**Results for crystals of space group P-3m1: elastic constant C12 and transverse speed of sound**

Below are 10 crystals of space group P-3m1. Their elastic constant C12 and transverse speed of sound come from MACE-MPA-0 calculations run in MACE 0.3.16.

| crystal | C12 (GPa) | transverse speed of sound (km/s) |
|---|---|---|
| NbMnP2 | 97 | 3.9 |
| SiGe | 54 | 3.4 |
| HfNbC2 | 149 | 3.4 |
| NiRh2 | 170 | 3.3 |
| ScAlCu2O4 | 75 | 3.3 |
| LaLuSc2O6 | 114 | 3.2 |
| Fe3Co4Ni2Si3 | 166 | 2.6 |
| GaIn2Cu3O6 | 81 | 2.6 |
| Fe5CoTe6 | 10 | 2.4 |
| Ni3AuSn2 | 130 | 1.7 |

The transverse speed of sound ranges from 1.7 km/s for Ni3AuSn2 up to 3.9 km/s for NbMnP2. The transverse speeds of sound do not follow the elastic constants C12 in any clear way in these data. Split by whether they contain nickel, the crystals give mean transverse speeds of sound of 2.5 km/s (the 3 that do) and 3.2 km/s (the rest).